The following table summarises the change in volume per atom and maximum gap near the Fermi level of 19 tin-doped crystals, each calculated with PBE as implemented in VASP.

| crystal | crystal structure | defect | change in volume (%) | max. gap near the Fermi level (eV) |
|---|---|---|---|---|
| CrSi2 | P6_422 | Sn-doped, cell of 27 atoms | 3.5 | 0.25 |
| Al2SbP | P-4m2 | Sn-doped, cell of 32 atoms | 0.0 | 0.28 |
| Ga3In2P5 | Imm2 | Sn-doped, cell of 30 atoms | 2.6 | 0.40 |
| Al6Sb4AsP | C222 | Sn-doped, cell of 24 atoms | 0.1 | 0.46 |
| BiFeO3 | R3c | Sn-doped, cell of 30 atoms | −1.1 | 0.51 |
| Al3GaB2As6 | Cm | Sn-doped, cell of 36 atoms | 1.5 | 0.57 |
| BaAlSiH | P3m1 | Sn-doped, +0.5% biaxial strain in the (0001) plane, cell of 36 atoms | 0.8 | 0.57 |
| Zr2Co2BiSb | R3m | Sn-doped, cell of 24 atoms | −0.4 | 0.92 |
| Al2InP3 | Cmc2_1 | Sn-doped, cell of 36 atoms | 0.3 | 1.08 |
| ScInN2 | C2 | Sn-doped, cell of 36 atoms | 1.3 | 1.23 |
| LaScAlBiO6 | R3 | Sn-doped, cell of 40 atoms | 3.1 | 2.42 |
| P3N5 | Imm2 | Sn-doped, cell of 32 atoms | 5.9 | 2.51 |
| ScAlMgO4 | R3m | Sn-doped, +0.5% biaxial strain in the (0001) plane, cell of 28 atoms | 3.1 | 2.53 |
| Al4GeO8 | C2/m | Sn-doped, cell of 26 atoms | 7.0 | 2.65 |
| MgZnAl4O8 | F-43m | Sn-doped, cell of 28 atoms | 5.6 | 2.88 |
| ScAl2InO6 | R3 | Sn-doped, cell of 40 atoms | 3.9 | 2.89 |
| Mg2SiO4 | spinel | Sn-doped, cell of 56 atoms | 2.6 | 3.75 |
| SiO2 | C2/c | Sn-doped, cell of 24 atoms | 6.7 | 3.76 |
| LiPF6 | R-3 | Sn-doped, +3% biaxial strain in the (0001) plane, cell of 32 atoms | 5.4 | 6.15 |

In most cases, a larger change in volume per atom goes together with a larger maximum gap near the Fermi level. The trend does not hold for Sn-doped CrSi2 and Sn-doped Al2InP3. Although Sn-doped CrSi2 has the larger change in volume per atom of the two (3.5 % against 0.3 %), its maximum gap near the Fermi level is smaller than that of Sn-doped Al2InP3 (0.25 eV against 1.08 eV).